For this exercise we take 12 niobium-doped crystals and tabulate their distance to the site's neighbours and substitution energy. Every value was calculated with PBEsol, using VASP.

| crystal | crystal structure | defect | mean distance to neighbours (Å) | substitution energy (eV) |
|---|---|---|---|---|
| HfAu2 | I4/mmm | Nb-doped, cell of 27 atoms | 2.89 | 1.59 |
| ZrPt3Si4 | Pm | Nb-doped, −3% biaxial strain in the (001) plane, cell of 32 atoms | 2.71 | -0.15 |
| Sn4Se3S5 | R3m | Nb-doped, cell of 24 atoms | 2.54 | -0.72 |
| HfTiB4 | P6/mmm | Nb-doped, cell of 24 atoms | 2.40 | 0.78 |
| Zr3HfN4 | Cmmm | Nb-doped, cell of 32 atoms | 2.26 | 1.54 |
| TiTa2C3 | I4/mmm | Nb-doped, cell of 30 atoms | 2.23 | 0.76 |
| Hf3TiAl2C2 | P3m1 | Nb-doped, cell of 32 atoms | 2.17 | 0.09 |
| ZrHfGe2O8 | P422 | Nb-doped, cell of 48 atoms | 2.16 | 3.19 |
| MnWO4 | P2/c | Nb-doped, cell of 24 atoms | 2.01 | -1.92 |
| Ba2ZrSnO6 | P4/mmm | Nb-doped, cell of 40 atoms | 2.00 | 2.34 |
| TiO2 | Pnma | Nb-doped, cell of 24 atoms | 1.92 | 1.58 |
| CaZrTa2O8 | C2 | Nb-doped, cell of 24 atoms | 1.90 | 0.40 |

No crystal in the table exceeds the substitution energy of Nb-doped ZrHfGe2O8, which is 3.19 eV, and none falls below that of Nb-doped MnWO4, which is -1.92 eV. Setting the distance to the site's neighbours against the substitution energy, we find no consistent pattern in these crystals. Although Nb-doped Hf3TiAl2C2 and Nb-doped ZrHfGe2O8 share practically the same distance to the site's neighbours (2.17 Å, 2.16 Å), their substitution energies of 0.09 eV and 3.19 eV are clearly apart.

Defect energies here refer to neutral defects, with atoms exchanged with the pure elements.